Below you'll find 9 films that contain titanium with their band gap and ionisation energy. These are calculated values. The method was r2SCAN, run in GPAW. I took structures that had already been relaxed with PBEsol.

\begin{tabular}{lrrrr}
\hline
crystal & crystal structure & film & band gap (eV) & ionisation energy (eV) \\
\hline
TiC(110) & zinc blende & 10.0 Å & 0.45 & 3.7 \\
TiNiGe(110) & – & 8 Å, Ge at the surface & 0.17 & 4.2 \\
TiSnSe4(110) & Imma & 10.4 Å & 0.71 & 6.0 \\
TiSiO4(001) & P2/c & 8.9 Å & 2.06 & 6.2 \\
Ti3Sn3Se2S10(110) & – & 8 Å, Se at the surface & 0.79 & 6.3 \\
Li2TiO3(010) & Immm & 7.9 Å & 3.63 & 6.3 \\
TiSnS4(110) & – & 8 Å, S at the surface & 0.85 & 6.3 \\
HfTiO4(100) & I-4m2 & 5.8 Å & 3.05 & 6.9 \\
TiGeO4(100) & Cmmm & 9.6 Å & 1.53 & 7.9 \\
\hline
\end{tabular}

Crystals with a higher ionisation energy mostly have a larger band gap as well. It is a tendency, not a strict rule. Against this, TiGeO4(100) has a higher ionisation energy than Li2TiO3(010) (7.9 eV against 6.3 eV). Its band gap, 1.53 eV, is smaller than that of Li2TiO3(010), 3.63 eV. For the 4 crystals that contain oxygen, I get a mean ionisation energy of 6.8 eV. The remaining ones give 5.3 eV. The ionisation energy of TiGeO4(100) is the highest here, 7.9 eV. The ionisation energy of TiC(110) is the lowest, 3.7 eV.